Calculated values of effective electron mass and density are given for 9 crystals that contain titanium. The calculations used r2SCAN in VASP 6.6.1.

| crystal | electron mass (mₑ) | density (g/cm³) |
|---|---|---|
| BaTi2SnO6 (Amm2) | 0.961 | 5.77 |
| BaSrHfTiO6 (Cm) | 0.692 | 6.87 |
| ZrTi2GeO8 (Pm) | 1.730 | 3.12 |
| ZrTiGe2O6 (P4mm) | 0.432 | 4.81 |
| Zr3TiPd4Sn4 (P-43m) | 0.644 | 8.04 |
| TiO2 (P4_2/nmc) | 0.790 | 4.50 |
| TiSnS4 (I-4) | 0.683 | 3.04 |
| SrTi2SnO6 (Amm2) | 0.867 | 5.35 |
| CaTiO3 (Pnma) | 0.766 | 4.03 |

Of all the entries, Zr3TiPd4Sn4 has the highest density, at 8.04 g/cm³. The lowest density, 3.04 g/cm³, is found for TiSnS4. The density does not follow the effective electron mass in any clear way here. BaSrHfTiO6 (0.692 mₑ) and TiSnS4 (0.683 mₑ) differ little in effective electron mass. Their density, however, is 6.87 g/cm³ and 3.04 g/cm³ respectively.